Calculated maximum zone-centre phonon frequency without LO shift, minimum direct gap and density of crystals of space group Cmmm that contain oxygen

We calculated the maximum zone-centre phonon frequency without LO shift, minimum direct gap and density of 9 crystals of space group Cmmm that contain oxygen with PBEsol in the unnamed code. The results are collected in the table below.

| crystal | max. phonon at Γ, no LO shift (cm⁻¹) | minimum direct gap (eV) | density (g/cm³) |
|---|---|---|---|
| Bi4TeSO4 | 461 | 1.2 | 9.40 |
| Hf3GeO8 | 795 | 2.5 | 8.70 |
| Sn3PbO8 | 707 | 0.2 | 7.57 |
| HfSn3O8 | 749 | 1.9 | 7.47 |
| Ba3HfTi2O9 | 755 | 2.2 | 7.00 |
| SiSn3O8 | 781 | 1.3 | 6.45 |
| Zr3GeO8 | 777 | 2.3 | 5.53 |
| TaSbO5 | 1025 | 0.4 | 4.90 |
| Ti3GeO8 | 796 | 1.5 | 4.71 |

The density is highest for Bi4TeSO4, at 9.40 g/cm³, and lowest for Ti3GeO8, at 4.71 g/cm³. When the crystals are compared by maximum zone-centre phonon frequency without LO shift, those with a higher maximum zone-centre phonon frequency without LO shift mostly have a lower density. Hf3GeO8 and Ba3HfTi2O9 do not follow this tendency. Hf3GeO8 has the higher maximum zone-centre phonon frequency without LO shift (795 cm⁻¹ against 755 cm⁻¹), but its density is higher (8.70 g/cm³ against 7.00 g/cm³). The series Ti3GeO8 4.71 g/cm³, Zr3GeO8 5.53 g/cm³, Hf3GeO8 8.70 g/cm³ differs in one element only, which moves down a group of the periodic table. Along the series the density increases at every step.